### Computed mean nearest-neighbour distance and electron affinity of films that contain antimony

This entry collects mean nearest-neighbour distance and electron affinity of 14 films that contain antimony, each obtained with r2SCAN in VASP 6.6.1.

| crystal | crystal structure | film | mean nearest-neighbour distance (Å) | electron affinity (eV) |
|---|---|---|---|---|
| CaMg2Sb2(10-11) | P-3m1 | 17.7 Å | 2.887 | 3.989 |
| Al4GaSb5(100) | Imm2 | 8.7 Å | 2.656 | 4.050 |
| NbFeSb(110) | half-Heusler | 4.2 Å | 2.327 | 4.095 |
| GaHgSbTe(11-20) | R3m | 8.9 Å | 2.666 | 4.073 |
| InSb(110) | zinc blende | 4.7 Å | 2.793 | 3.712 |
| Al2GaSbAs2(100) | I-4m2 | 8.4 Å | 2.478 | 4.037 |
| Al3Ga2Sb5(11-20) | R3m | 4.3 Å | 2.613 | 3.673 |
| KSb2(010) | C2/m | 6.3 Å | 3.022 | 2.318 |
| In3SbP2(010) | Imm2 | 19.3 Å | 2.594 | 4.136 |
| AlGa2Sb2As(100) | Imm2 | 6.4 Å | 2.559 | 4.729 |
| NaSbO2(110) | C2/c | 9.2 Å | 2.049 | 1.987 |
| Al2SbAs(110) | – | 9 Å, As at the surface | 2.519 | 4.065 |
| ZnSnSb2(110) | I-42d | 8.9 Å | 2.681 | 4.481 |
| Ga3In2Sb5(100) | Imm2 | 8.9 Å | 2.685 | 3.911 |

KSb2(010) has the largest mean nearest-neighbour distance in the table (3.022 Å), and NaSbO2(110) has the smallest mean nearest-neighbour distance (2.049 Å). The electron affinity and the mean nearest-neighbour distance show no clear relation in this table.